Calculations were carried out with SIESTA 5.4.2 at the PBEsol+D3(BJ) level for 9 crystals of space group R3m. The lattice parameter a, minimum direct gap, formation energy and Young's modulus obtained are listed below.

```
crystal	a (Å)	minimum direct gap (eV)	formation energy (eV/atom)	Young's modulus (GPa)
Mg4CdTeS4	4.11	0.7	-1.2031	16.98
Al2SeS	3.61	2.4	-0.7741	57.62
MgCd3Se2S2	4.16	1.0	-0.7644	40.68
GaInS2	3.68	1.0	-0.6863	61.77
In2SeS	3.92	0.5	-0.5382	46.66
GaInSe2	3.86	0.3	-0.4819	52.84
ZnAlAsSe	3.99	1.7	-0.4479	83.72
AlHgAsSe	4.11	0.5	-0.3187	64.21
Al2SbAs	4.17	0.6	-0.1759	85.47
```

The Young's modulus ranges from 16.98 GPa for Mg4CdTeS4 to 85.47 GPa for Al2SbAs. A tendency is observed for the Young's modulus to be higher where the formation energy is higher. Not every pair fits. For In2SeS the formation energy is −0.5382 eV/atom and the Young's modulus is 46.66 GPa. For Al2SeS they are −0.7741 eV/atom and 57.62 GPa. The Young's modulus of In2SeS is lower, although its formation energy is higher. Averaged over the 3 crystals that contain arsenic, the Young's modulus is 77.80 GPa. For the remaining crystals, the average is 46.09 GPa.